# Calculated mean nearest-neighbour distance, formation energy and density for crystals that contain tin

Using the unnamed code with PBE+D3(BJ), the mean nearest-neighbour distance, formation energy and density were calculated for 10 crystals that contain tin. The table below shows what came out. The mean atomic mass is not a result of the calculations. It follows directly from the chemical formula.

| crystal | structure | mean nearest-neighbour distance (Å) | formation energy (eV/atom) | density (g/cm³) | mean atomic mass (u) |
|---|---|---|---|---|---|
| MoSnTe4 | P2_1/m | 2.82 | -0.08 | 7.481 | 120.84 |
| Pt2SnSe6 | R-3 | 2.55 | -0.39 | 8.405 | 109.19 |
| Hf2Sn2Se7S | Cm | 2.66 | -0.88 | 6.535 | 98.27 |
| TiPtSnSe6 | Cm | 2.55 | -0.59 | 6.965 | 92.83 |
| PtSn2Se2S4 | C2/m | 2.49 | -0.49 | 6.003 | 79.85 |
| Cd3Sn5O8 | P4mm | 2.24 | -1.03 | 6.247 | 66.17 |
| In2CdSnO4 | P-3m1 | 2.10 | -0.97 | 6.334 | 65.59 |
| ZnSn3O4 | Fmm2 | 2.08 | -1.25 | 5.894 | 60.69 |
| ZnSn3O4 | I4mm | 2.10 | -1.25 | 5.899 | 60.69 |
| VSnSeS3 | P2_1/m | 2.44 | -0.59 | 4.679 | 57.47 |

The formation energy and the mean nearest-neighbour distance tend to go together here. In most cases, a crystal whose formation energy is higher also has a mean nearest-neighbour distance that is larger, although there can be exceptions. PtSn2Se2S4 does not follow this pattern. Its formation energy of -0.49 eV/atom is higher than the -0.88 eV/atom of Hf2Sn2Se7S, yet its mean nearest-neighbour distance, 2.49 Å, is smaller than that of Hf2Sn2Se7S (2.66 Å).